The density of states near the Fermi level, mean nearest-neighbour distance and work function of 15 films with (11-20) faces were calculated with r2SCAN in the unnamed code, and the results are collected in the following table.

```json
[
  {"crystal": "TiW2CN2(11-20)", "crystal structure": "P-6m2", "film": "7.2 Å", "DOS within 0.2 eV of the Fermi level (states/eV per atom)": 0.521, "mean nearest-neighbour distance (Å)": 2.079, "work function (eV)": 4.46},
  {"crystal": "MoP(11-20)", "crystal structure": "WC type", "film": "11.2 Å", "DOS within 0.2 eV of the Fermi level (states/eV per atom)": 0.655, "mean nearest-neighbour distance (Å)": 2.419, "work function (eV)": 4.59},
  {"crystal": "Zr3TaW2C6(11-20)", "crystal structure": "–", "film": "9 Å, Ta at the surface", "DOS within 0.2 eV of the Fermi level (states/eV per atom)": 0.456, "mean nearest-neighbour distance (Å)": 2.151, "work function (eV)": 3.65},
  {"crystal": "TaNbC2(11-20)", "crystal structure": "P-6m2", "film": "5.6 Å", "DOS within 0.2 eV of the Fermi level (states/eV per atom)": 0.239, "mean nearest-neighbour distance (Å)": 2.078, "work function (eV)": 3.80},
  {"crystal": "Y4InAgHg2(11-20)", "crystal structure": "R-3m", "film": "12.9 Å", "DOS within 0.2 eV of the Fermi level (states/eV per atom)": 0.817, "mean nearest-neighbour distance (Å)": 3.121, "work function (eV)": 3.66},
  {"crystal": "CaLa2Lu3(11-20)", "crystal structure": "–", "film": "11 Å, Ca at the surface", "DOS within 0.2 eV of the Fermi level (states/eV per atom)": 1.378, "mean nearest-neighbour distance (Å)": 3.387, "work function (eV)": 2.78},
  {"crystal": "TiTaC(11-20)", "crystal structure": "P3m1", "film": "6.1 Å", "DOS within 0.2 eV of the Fermi level (states/eV per atom)": 0.726, "mean nearest-neighbour distance (Å)": 2.068, "work function (eV)": 3.34},
  {"crystal": "NbVC2(11-20)", "crystal structure": "P-6m2", "film": "8.8 Å", "DOS within 0.2 eV of the Fermi level (states/eV per atom)": 0.527, "mean nearest-neighbour distance (Å)": 2.044, "work function (eV)": 3.64},
  {"crystal": "ZrTiN2(11-20)", "crystal structure": "R-3m", "film": "7.8 Å", "DOS within 0.2 eV of the Fermi level (states/eV per atom)": 0.469, "mean nearest-neighbour distance (Å)": 2.082, "work function (eV)": 2.90},
  {"crystal": "ThLuAl6(11-20)", "crystal structure": "P-6m2", "film": "6.3 Å", "DOS within 0.2 eV of the Fermi level (states/eV per atom)": 0.722, "mean nearest-neighbour distance (Å)": 2.803, "work function (eV)": 3.84},
  {"crystal": "TaNb2N3(11-20)", "crystal structure": "P-6m2", "film": "8.8 Å", "DOS within 0.2 eV of the Fermi level (states/eV per atom)": 0.513, "mean nearest-neighbour distance (Å)": 2.147, "work function (eV)": 4.29},
  {"crystal": "WN(11-20)", "crystal structure": "WC type", "film": "7.2 Å", "DOS within 0.2 eV of the Fermi level (states/eV per atom)": 0.517, "mean nearest-neighbour distance (Å)": 2.130, "work function (eV)": 4.54},
  {"crystal": "Sc2BiP(11-20)", "crystal structure": "P6_3/mmc", "film": "7.6 Å", "DOS within 0.2 eV of the Fermi level (states/eV per atom)": 0.187, "mean nearest-neighbour distance (Å)": 2.661, "work function (eV)": 4.11},
  {"crystal": "Hf4BiAsP2(11-20)", "crystal structure": "P-6m2", "film": "5.6 Å", "DOS within 0.2 eV of the Fermi level (states/eV per atom)": 0.331, "mean nearest-neighbour distance (Å)": 2.538, "work function (eV)": 4.07},
  {"crystal": "NiS(11-20)", "crystal structure": "R3m", "film": "4.7 Å", "DOS within 0.2 eV of the Fermi level (states/eV per atom)": 0.686, "mean nearest-neighbour distance (Å)": 2.206, "work function (eV)": 5.25}
]
```

Neither a rising nor a falling trend of the density of states near the Fermi level with the work function can be identified in these data. The work function ranges from 2.78 eV for CaLa2Lu3(11-20) to 5.25 eV for NiS(11-20). A similar work function does not imply a similar density of states near the Fermi level: TaNbC2(11-20) and ThLuAl6(11-20) agree closely in work function (3.80 eV and 3.84 eV), yet their densities of states near the Fermi level are 0.239 states/eV per atom and 0.722 states/eV per atom.